### Net spin moments per atom across crystals of space group P2

Take 12 crystals of space group P2. Their net spin moments per atom, as listed below, were obtained from PBE calculations in GPAW 26.7.0. The mean atomic mass needs no calculation of this kind. You can read it off the formula.

```
crystal    net moment per atom (μB)  mean atomic mass (u)
TiVO4                          0.17                 27.13
HfTiV2O8                       0.17                 38.02
CrCo2WO8                       0.17                 40.14
Fe2WMoO8                       0.67                 43.29
Co2WMoO8                       0.50                 43.80
Co2WTeO8                       0.50                 46.44
MgCuW2O8                       0.08                 48.63
FeCoW2O8                       0.58                 50.87
Co2ReWO8                       0.42                 51.33
HfTa2NiO8                      0.17                 60.59
TaVTe4Se4                      0.05                105.82
NiPt                           0.52                126.89
```

For these crystals, the mean atomic mass and the net spin moment per atom show no clear link.